### The change in volume per atom, density of states near the Fermi level and maximum atomic spin moment of point defects in crystals that contain palladium from calculation

Listed in the table are the change in volume per atom, density of states near the Fermi level and maximum atomic spin moment of 6 point defects in crystals that contain palladium, computed with PBEsol using the VASP code.

```
crystal     crystal structure                      defect  change in volume (%)  DOS within 0.4 eV of the Fermi level (states/eV per atom)  max. spin moment of an atom (μB)
FePd                     R-3m  Co-doped, cell of 32 atoms                  -0.2                                                       0.94                             2.863
MgAuPd6                P4/mmm  Fe-doped, cell of 32 atoms                  -0.3                                                       0.87                             3.229
CoNi3PdPt3              P-4m2                    8.33% Cu                  -0.9                                                       1.29                             1.903
Co2Pd                   P-6m2                    12.5% Au                   1.0                                                       1.05                             1.878
Fe3PdN                  Pm-3m                     12.5% O                   0.3                                                       0.93                             2.568
NiPd                     R-3m                    6.25% In                   1.1                                                       1.42                             0.785
```

- The density of states near the Fermi level is highest for NiPd with 6.25% In (1.42 states/eV per atom) and lowest for Fe-doped MgAuPd6 (0.87 states/eV per atom).
- A larger maximum atomic spin moment and a lower density of states near the Fermi level tend to go together in these crystals, even if not every crystal fits the pattern.
- Not every pair follows this pattern. Compare Co-doped FePd and Fe3PdN with 12.5% O: Co-doped FePd has the larger maximum atomic spin moment, 2.863 μB to 2.568 μB, and still its density of states near the Fermi level, 0.94 states/eV per atom, is higher than the 0.93 states/eV per atom of Fe3PdN with 12.5% O.